We calculated the Fermi velocity and density of states near the Fermi level of 8 crystals that contain copper with BLYP, using SIESTA, and collect the results here. All calculations start from structures relaxed with PBE. Unlike the other columns, the mean atomic mass is taken from the formula rather than calculated.

```
crystal           mean atomic mass (u)  mean Fermi velocity (×10⁵ m/s)  DOS within 0.2 eV of the Fermi level (states/eV per atom)
Al2NiCu (Cm)                        44                             8.3                                                        0.2
Al2CoCu (P4/mmm)                    44                             5.4                                                        0.4
TiCu (P4/nmm)                       56                             3.8                                                        0.6
TiCu (CsCl type)                    56                             2.0                                                        1.9
Ni3Cu (I4/mmm)                      60                             2.1                                                        1.2
Ni3Cu (Cmmm)                        60                             2.7                                                        1.3
Ni3Cu (R-3m)                        60                             2.5                                                        1.4
FeCu3 (Fm-3m)                       62                             4.4                                                        0.6
```

As a rule, the density of states near the Fermi level is lower where the Fermi velocity is higher, with some exceptions. Compare Ni3Cu (Cmmm) and Ni3Cu (I4/mmm). The Fermi velocity is higher for Ni3Cu (Cmmm) (2.7 ×10⁵ m/s against 2.1 ×10⁵ m/s), but the density of states near the Fermi level of Ni3Cu (Cmmm) is higher (1.3 states/eV per atom against 1.2 states/eV per atom), contrary to the trend. Of all the crystals listed, Al2NiCu has the highest Fermi velocity (8.3 ×10⁵ m/s) and TiCu (CsCl type) the lowest (2.0 ×10⁵ m/s).